For 12 crystals of three elements the elastic constant C12 and minimum optical phonon frequency were computed with SevenNet-l3i5, using SevenNet 0.13.0, and the results are listed below. The mean atomic mass is listed for reference. It is fixed by the formula rather than computed.

| crystal | structure | mean atomic mass (u) | C12 (GPa) | min. optical phonon at Γ (cm⁻¹) |
|---|---|---|---|---|
| Ru2SiGe | Heusler | 75.71 | 213.9 | 149 |
| KAgBr2 | P-3m1 | 76.69 | 20.2 | 36 |
| InCoO3 | cubic perovskite | 44.35 | 222.0 | −169 |
| Mg3ZnSe4 | Pm-3m | 56.77 | 47.1 | −61 |
| MnCoNi | I4mm | 57.52 | 153.7 | 204 |
| Al4CoAg | R-3m | 45.79 | 89.2 | 81 |
| VNi2Si | Heusler | 49.10 | 220.6 | 94 |
| Pd4Si3Ge | R3 | 72.82 | 167.1 | 68 |
| ZnSiO3 | R32 | 28.29 | 197.4 | 71 |
| ZnSiN2 | R3m | 30.37 | 130.5 | 167 |
| ScInSe3 | R-3c | 79.34 | 43.2 | −53 |
| ScInN2 | P4/mmm | 46.95 | 106.8 | 148 |

For these crystals, knowing the minimum optical phonon frequency does not help much in guessing the elastic constant C12. Ru2SiGe and ScInN2 have nearly the same minimum optical phonon frequency (149 cm⁻¹ and 148 cm⁻¹), but their elastic constants C12 differ clearly, at 213.9 GPa and 106.8 GPa.

If you see a negative number among the phonon frequencies, read it as an imaginary frequency. That tells you the structure is not stable as it stands.